### Table of density and volume per atom for crystals of space group P3m1

This table contains 12 crystals of space group P3m1. Their density and volume per atom were not taken from experiment but calculated with GFN1-xTB in tblite. Unlike the other columns, the mean atomic mass is determined by the composition alone and does not come from the calculations.

```
crystal     mean atomic mass (u)  density (g/cm³)  volume per atom (Å³)
In3BN4                     51.41              5.9                  14.4
AlGa2InAs4                 72.62              5.1                  23.8
ZnIn6SnN8                  61.57              6.3                  16.2
In6As5P                    91.21              5.4                  27.8
Al3BAs4                    48.93              4.2                  19.5
SiSn7                     107.38              5.5                  32.6
Ga6SbAs4P                  72.56              4.9                  24.5
In6As5N                    89.79              5.8                  25.8
Ge7Sn                      78.39              5.2                  25.2
Si5Sn                      43.19              3.1                  23.4
B2AsP                      31.88              4.2                  12.5
W3MoSe6S2                  98.78              8.9                  18.5
```

The largest volume per atom in the table is found for SiSn7 (32.6 Å³), the smallest for B2AsP (12.5 Å³). The volume per atom and the mean atomic mass largely increase together: the higher the mean atomic mass, the larger the volume per atom in most cases. Against this tendency, the volume per atom of W3MoSe6S2 (18.5 Å³) is smaller than that of Ga6SbAs4P (24.5 Å³), even though the mean atomic mass of W3MoSe6S2 (98.78 u) is higher than that of Ga6SbAs4P (72.56 u). Another exception is given by ZnIn6SnN8 and Si5Sn. Although the mean atomic mass of ZnIn6SnN8 is higher than that of Si5Sn (61.57 u against 43.19 u), the volume per atom of ZnIn6SnN8 is smaller (16.2 Å³ against 23.4 Å³). The average volume per atom differs between the 3 crystals that contain boron (15.5 Å³) and the rest of the table (24.2 Å³).

Calculations like these leave open whether all of the crystals can be made, and some of them exist only on paper.